The maximum atomic spin moment and density of states near the Fermi level of crystals of space group Amm2

The table below lists the maximum atomic spin moment and density of states near the Fermi level of 9 crystals of space group Amm2. All values were calculated with PBEsol in SIESTA. A different method, PBE, was used earlier to relax the crystal structures.

```
crystal	max. spin moment of an atom (μB)	DOS within 0.2 eV of the Fermi level (states/eV per atom)
TaCr2CN2	0.4	0.42
Cd3NiS4	1.2	0.44
Mg2ZnCuO4	0.6	0.48
TiCrMo2B4	0.5	0.53
NaLaRu2O6	0.3	0.61
KScRu2O6	0.5	0.66
MnFeNi3Pd3	3.8	0.71
HfTiFe2H2	0.4	0.77
MnFeCoPd	3.7	0.86
```

The density of states near the Fermi level runs from 0.42 states/eV per atom for TaCr2CN2 up to 0.86 states/eV per atom for MnFeCoPd. The maximum atomic spin moment does not follow the density of states near the Fermi level in any clear way for these crystals. The 3 crystals that contain iron have a mean density of states near the Fermi level of 0.78 states/eV per atom. For the others, the mean is 0.52 states/eV per atom.